Lattice parameter a and formation energy of crystals of space group P6_3mc that contain phosphorus

For 7 crystals of space group P6_3mc that contain phosphorus, lattice parameter a and formation energy were calculated with PET-OMAD-S, using UPET. The table gives the results.

| crystal | a (Å) | formation energy (eV/atom) |
|---|---|---|
| NaHgP | 4.323 | −0.1895 |
| NaCdP | 4.328 | −0.2453 |
| NaSnP | 3.868 | −0.3115 |
| Ga3As2P | 3.937 | −0.3303 |
| CsSnP | 4.092 | −0.3559 |
| KSnP | 3.990 | −0.3695 |
| K5AuAsP | 5.646 | −0.3989 |

5.646 Å for K5AuAsP is the largest lattice parameter a listed. The smallest is 3.868 Å, for NaSnP. Sorting by formation energy does not bring out any clear order in lattice parameter a.